Below are 7 crystals that contain oxygen with their mean nearest-neighbour distance, minimum direct gap and effective electron mass. We computed them with r2SCAN+D4, using the unnamed plane-wave code.

```
crystal	mean nearest-neighbour distance (Å)	minimum direct gap (eV)	electron mass (mₑ)
Bi2SBr2O (P-4m2)	2.80	2.001	0.2
Mg2GaIn3O8 (R-3m)	2.04	2.715	0.3
SrZn2O3 (Immm)	2.10	2.565	0.3
LuGaO3 (R-3)	1.99	4.634	0.3
Na2SO4 (Fddd)	1.72	6.030	0.5
BaSrO4 (Cmmm)	1.87	3.071	0.6
LiH3CO3 (Pna2_1)	1.20	5.911	3.0
```

Of all crystals here, LiH3CO3 has the largest effective electron mass (3.0 mₑ) and Bi2SBr2O the smallest effective electron mass (0.2 mₑ). In most cases, the crystal with the larger mean nearest-neighbour distance has the smaller effective electron mass. Not all crystals follow this. BaSrO4 has a larger mean nearest-neighbour distance than Na2SO4, 1.87 Å against 1.72 Å. Its effective electron mass, 0.6 mₑ, is still larger than the 0.5 mₑ of Na2SO4.

Calculations like these cannot tell whether each crystal can be made. Some of them exist only on paper.